I calculated the density of states near the Fermi level, volume per atom and formation energy of 7 crystals that contain hafnium with PBEsol, using VASP, and the values are collected in the table below. The column with the mean atomic mass is taken from the formula, not from the calculations.

| crystal | structure | mean atomic mass (u) | DOS within 0.2 eV of the Fermi level (states/eV per atom) | volume per atom (Å³) | formation energy (eV/atom) |
|---|---|---|---|---|---|
| HfGaCo | P-62m | 102.4 | 0.7 | 14.66 | -0.606 |
| Hf2Mo2N3 | R3m | 84.4 | 0.6 | 11.98 | -0.707 |
| ZrHfB2 | Pmc2_1 | 72.8 | 0.6 | 12.96 | -0.760 |
| Hf2TaVSi4 | Pmmm | 87.7 | 0.5 | 15.47 | -0.391 |
| Hf4Sn2CN | P-3m1 | 122.2 | 0.4 | 16.57 | -1.033 |
| Hf5VC4 | P-3m1 | 99.1 | 0.3 | 14.08 | -0.671 |
| Zr2Hf2NbN5 | Cm | 70.2 | 0.3 | 11.35 | -1.838 |

There is a loose tendency for crystals with a larger volume per atom to have a higher mean atomic mass too. ZrHfB2 and Hf2Mo2N3 don't fit the trend. Although ZrHfB2 has the larger volume per atom (12.96 Å³ versus 11.98 Å³), its mean atomic mass is lower: 72.8 u against 84.4 u. I get the largest volume per atom for Hf4Sn2CN (16.57 Å³) and the smallest volume per atom for Zr2Hf2NbN5 (11.35 Å³).